The density and volume per atom given here for 11 crystals of space group P-6m2 that contain germanium were obtained by calculation, using PBE as implemented in CP2K 2026.2. Please keep in mind that the mean atomic mass follows from the formula alone and did not come out of the calculations.

| crystal | mean atomic mass (u) | density (g/cm³) | volume per atom (Å³) |
|---|---|---|---|
| Ge3Pb | 106 | 6.168 | 28.61 |
| La2Ru6SiGe3 | 94 | 8.817 | 17.74 |
| Zr4HgGeC2 | 83 | 7.824 | 17.57 |
| ZrCo6PtGe5 | 77 | 9.452 | 13.56 |
| Zr4CdGeC2 | 72 | 6.719 | 17.73 |
| CdGeAs4P2 | 68 | 5.736 | 19.78 |
| Zr4ZnGeC2 | 66 | 6.408 | 17.07 |
| Ni8SiGe3 | 60 | 8.342 | 11.87 |
| Co4SiGe | 56 | 8.372 | 11.12 |
| Ni4SiGe | 56 | 8.004 | 11.60 |
| TiCo6Si5Ge | 47 | 6.561 | 11.96 |

The mean atomic mass and the volume per atom tend to go together in this table: a higher mean atomic mass usually comes with a larger volume per atom. Compare Zr4HgGeC2 with CdGeAs4P2. Although Zr4HgGeC2 has the higher mean atomic mass (83 u, against 68 u for CdGeAs4P2), its volume per atom of 17.57 Å³ is smaller than the 19.78 Å³ of CdGeAs4P2. Along Zr4ZnGeC2 17.07 Å³, Zr4CdGeC2 17.73 Å³, Zr4HgGeC2 17.57 Å³, where one element is exchanged for the one below it in the same group, the volume per atom changes direction along the way. The volume per atom ranges from 11.12 Å³ for Co4SiGe to 28.61 Å³ for Ge3Pb. For the 5 crystals in the table that contain silicon, the volume per atom averages 12.86 Å³, while the remaining crystals average 19.05 Å³.